Calculated mean nearest-neighbour distance, formation energy and density of crystals that contain palladium

We calculate the mean nearest-neighbour distance, formation energy and density of 6 crystals that contain palladium with MACE-MPA-0, using MACE 0.3.16, and collect the results in the table below.

```
crystal             mean nearest-neighbour distance (Å)  formation energy (eV/atom)  density (g/cm³)
CuPd2Sn (P4/mmm)                                 2.7487                     -0.3451           10.251
Ni2PdRuSi2Ge2 (Pm)                               2.3815                     -0.4468            7.857
LaPdSb2 (P4/nmm)                                 2.9927                     -0.9053            7.722
Rb2PdCl4 (P4/mmm)                                2.6638                     -1.5043            2.812
YPd2Ge2 (I4/mmm)                                 2.6284                     -0.8118            8.044
Co2Pd (I4/mmm)                                   2.4990                      0.0447            9.855
```

The formation energy ranges from -1.5043 eV/atom for Rb2PdCl4 to 0.0447 eV/atom for Co2Pd. The formation energy and the density follow a common tendency, with a higher formation energy generally going with a higher density. The tendency does not hold for Ni2PdRuSi2Ge2 and YPd2Ge2. With a formation energy of -0.4468 eV/atom, Ni2PdRuSi2Ge2 exceeds YPd2Ge2 (-0.8118 eV/atom) in this respect, but its density of 7.857 g/cm³ is lower than that of YPd2Ge2, which is 8.044 g/cm³.